**Calculated densities for crystals of two elements**

The following 13 crystals of two elements were calculated with SevenNet-l3i5. The program was SevenNet. The table shows their densities. The mean atomic mass depends only on the formula. It is therefore not an outcome of the calculations.

| crystal | structure | density (g/cm³) | mean atomic mass (u) |
|---|---|---|---|
| OsS2 | Pnnm | 9.0 | 84.8 |
| Hf2Ge | I4/mcm | 12.2 | 143.2 |
| VCr | CsCl type | 6.9 | 51.5 |
| FeAs4 | C2/c | 6.3 | 71.1 |
| NbFe3 | Fm-3m | 8.4 | 65.1 |
| AuPd | R-3m | 15.0 | 151.7 |
| RbF | rock salt | 3.7 | 52.2 |
| Co6Ir | R-3 | 11.5 | 78.0 |
| NiS | R3m | 5.5 | 45.4 |
| LiPt | CsCl type | 13.2 | 101.0 |
| Be2Cu | cubic Laves | 5.0 | 27.2 |
| CoPd | P3m1 | 10.2 | 82.7 |
| ScAu2 | I4/mmm | 12.9 | 146.3 |

At the top of the range lies AuPd, with a density of 15.0 g/cm³. At the bottom lies RbF, with 3.7 g/cm³. A trend is visible. Crystals with a higher mean atomic mass mostly show a higher density.

Not every pair follows this. OsS2 has a mean atomic mass of 84.8 u, and Co6Ir one of 78.0 u. The density of OsS2 is lower, however, at 9.0 g/cm³ compared with 11.5 g/cm³. The atoms of OsS2 are heavier than those of Co6Ir. Even so, OsS2 is less dense. Each atom takes up more room, with 15.685 Å³ against 11.275 Å³. This fully accounts for the difference.